Using the unnamed code with PBEsol, ionisation energy, surface energy, minimum direct gap and mean nearest-neighbour distance were calculated for 9 films that contain silver. The table gives the results.

| crystal | crystal structure | film | ionisation energy (eV) | surface energy (J/m²) | minimum direct gap (eV) | mean nearest-neighbour distance (Å) |
|---|---|---|---|---|---|---|
| Ag6TeO6(11-20) | R-3 | 10.3 Å | 5.138 | 0.67 | 0.47 | 2.038 |
| AgSbSe(010) | Pnma | 6.4 Å | 4.907 | 0.25 | 0.68 | 2.538 |
| BaAgP(11-20) | P6_3/mmc | 4.4 Å | 3.260 | 0.78 | 0.86 | 2.668 |
| Ag2CO3(001) | P2_1/m | 14.8 Å | 6.173 | 0.40 | 0.87 | 1.568 |
| Ag2SnTe2Se(010) | Cmc2_1 | 6.7 Å | 5.211 | 0.18 | 0.93 | 2.642 |
| TlAgSe(010) | Pnma | 9.2 Å | 4.850 | 0.33 | 1.11 | 2.725 |
| CuAgI2(11-20) | P3m1 | 4.3 Å | 5.062 | 0.12 | 2.12 | 2.544 |
| AlAgO2(10-10) | P6_3/mmc | 7.5 Å | 5.194 | 1.01 | 2.17 | 1.927 |
| InAgS2(010) | Pna2_1 | 4.1 Å | 5.904 | 0.37 | 2.17 | 2.398 |

Of all entries, TlAgSe(010) has the largest mean nearest-neighbour distance (2.725 Å) and Ag2CO3(001) the smallest (1.568 Å). Broadly, where the mean nearest-neighbour distance is larger, the ionisation energy is lower. Ag2SnTe2Se(010) and Ag6TeO6(11-20) go against this: Ag2SnTe2Se(010) has the larger mean nearest-neighbour distance (2.642 Å against 2.038 Å), yet its ionisation energy is higher, 5.211 eV against 5.138 eV.